**Films that contain silicon: electron affinity and band gap**

The following table gives electron affinity and band gap for 9 films that contain silicon. These are calculated values, obtained with VASP at the HSEsol level. All structures were first relaxed at the r2SCAN level.

| crystal | crystal structure | film | electron affinity (eV) | band gap (eV) |
|---|---|---|---|---|
| ZnSiN2(11-20) | P3m1 | 4.6 Å | 4.0 | 2.338 |
| Ag2HgSiTe4(100) | I-42m | 12.6 Å | 4.5 | 1.428 |
| Si2Ge(11-20) | P3m1 | 3.9 Å, H-capped | 2.7 | 2.831 |
| Si5Sn(11-20) | P3m1 | 7.9 Å, H-capped | 3.4 | 1.745 |
| Si2Ge2SnC(11-20) | P3m1 | 3.8 Å | 4.1 | 1.180 |
| Si3Sn(11-20) | P3m1 | 8.0 Å, H-capped | 3.1 | 2.086 |
| SiGe(110) | zinc blende | 9.8 Å, H-capped | 3.3 | 1.652 |
| MgSiAs2(110) | I-42d | 6.3 Å | 4.6 | 0.968 |
| CdSiBi2(110) | I-42d | 6.9 Å | 4.4 | 0.271 |

The largest band gap belongs to Si2Ge(11-20) (2.831 eV) and the smallest to CdSiBi2(110) (0.271 eV). Crystals whose electron affinity is larger mostly show a smaller band gap. This does not hold for every pair. ZnSiN2(11-20) has the larger electron affinity (4.0 eV against 3.3 eV for SiGe(110)), yet its band gap is larger: 2.338 eV against 1.652 eV.